## Crystals that contain copper and their volume per atom and density

The table below holds 10 crystals that contain copper. Its columns give the volume per atom and density. The values come from calculations with optB88-vdW in VASP. The column for mean atomic mass comes from the chemical formula alone.

```
crystal        structure  volume per atom (Å³)  mean atomic mass (u)  density (g/cm³)
NiCu2             I4/mmm                 11.48                 61.93              9.0
ScCuSeO             Pmm2                 16.21                 50.87              5.2
Cu3SiTe             Pmmm                 18.24                 69.26              6.3
CuI          zinc blende                 27.90                 95.22              5.7
Zr3Cu         Cu3Au type                 19.89                 84.30              7.0
ScCuTeO             Pmm2                 18.42                 63.03              5.7
ScCuSO              Pmm2                 14.86                 39.14              4.4
AlGaCuAgTe4          I-4                 29.67                 97.32              5.4
NiCu                R-3m                 11.26                 61.12              9.0
GaCuSe2            I-42d                 22.63                 72.80              5.3
```

The largest volume per atom in the table is that of AlGaCuAgTe4. The smallest is that of NiCu. The volume per atom and the mean atomic mass tend to go together. A larger volume per atom mostly comes with a higher mean atomic mass.

ScCuSeO and NiCu2 do not fit the tendency. ScCuSeO has a larger volume per atom (16.21 Å³, against 11.48 Å³ for NiCu2). Its mean atomic mass is lower all the same (50.87 u, against 61.93 u). In ScCuSO 14.86 Å³, ScCuSeO 16.21 Å³, ScCuTeO 18.42 Å³, one element moves down its group. At each step the volume per atom increases.